Birefringence and Young's modulus of crystals that contain oxygen

PBE calculations with Quantum ESPRESSO 7.5 were performed for 11 crystals that contain oxygen, and the resulting birefringence and Young's modulus are given in the table.

```
crystal,structure,"birefringence, extraordinary less ordinary index",Young's modulus (GPa)
SiO2,rutile,0.05,479.09
KNaNbSbO6,F-43m,0.00,266.80
ZnAl2O4,spinel,0.00,255.01
LaAlO3,R-3c,-0.02,235.79
MgZnO2,R-3m,-0.01,192.25
Li2TaNbO6,R3,-0.02,174.44
ZnO,rock salt,0.00,165.16
ScInO3,P6_3/mmc,-0.02,157.90
LaOF,P4/nmm,-0.10,121.56
LuYO3,P3m1,-0.04,108.93
La2O3,P-3m1,-0.03,100.61
```

The Young's moduli range from 100.61 GPa for La2O3 to 479.09 GPa for SiO2. A broad positive correlation between birefringence and Young's modulus is observed, with a higher birefringence mostly going together with a higher Young's modulus. This tendency is not followed by ZnO and LaAlO3. Although the birefringence of ZnO is higher (0.00 against -0.02), its Young's modulus of 165.16 GPa is lower than the 235.79 GPa of LaAlO3.